### Results for crystals with the rutile structure: formation energy and lattice parameter a

The following table holds formation energy and lattice parameter a of 12 crystals with the rutile structure, as computed with LDA in SIESTA 5.4.2. The mean atomic mass is not a calculated result. It follows directly from the formula.

| crystal | formation energy (eV/atom) | a (Å) | mean atomic mass (u) |
|---|---|---|---|
| PbSe2 | 0.17 | 6.4924 | 122 |
| PbS2 | -0.02 | 6.2311 | 90 |
| WS2 | -0.67 | 5.7928 | 83 |
| PbO2 | -1.14 | 4.9750 | 80 |
| IrO2 | -1.27 | 4.4332 | 75 |
| WO2 | -2.34 | 4.9243 | 72 |
| SnS2 | -0.35 | 6.0456 | 61 |
| SnO2 | -1.91 | 4.7498 | 50 |
| GeO2 | -1.90 | 4.4019 | 35 |
| CuO2 | -0.35 | 4.3006 | 32 |
| SiS2 | -0.59 | 5.5285 | 31 |
| VO2 | -2.85 | 4.5064 | 28 |

The table shows the mean atomic mass mostly following the lattice parameter a: larger lattice parameter a, higher mean atomic mass. SiS2 and IrO2 do not fit the tendency. With the larger lattice parameter a (5.5285 Å against 4.4332 Å), SiS2 still has the lower mean atomic mass (31 u against 75 u). Likewise, the comparison of SnS2 with PbO2 runs against the tendency. SnS2 has the larger lattice parameter a, 6.0456 Å compared with 4.9750 Å, but its mean atomic mass of 61 u is lower than the 80 u we compute for PbO2. For the 7 entries that contain oxygen, the mean lattice parameter a comes to 4.6130 Å. The other entries give 6.0181 Å. Replacing one element by the next heavier member of its group raises the lattice parameter a each time: GeO2 4.4019 Å, SnO2 4.7498 Å, PbO2 4.9750 Å.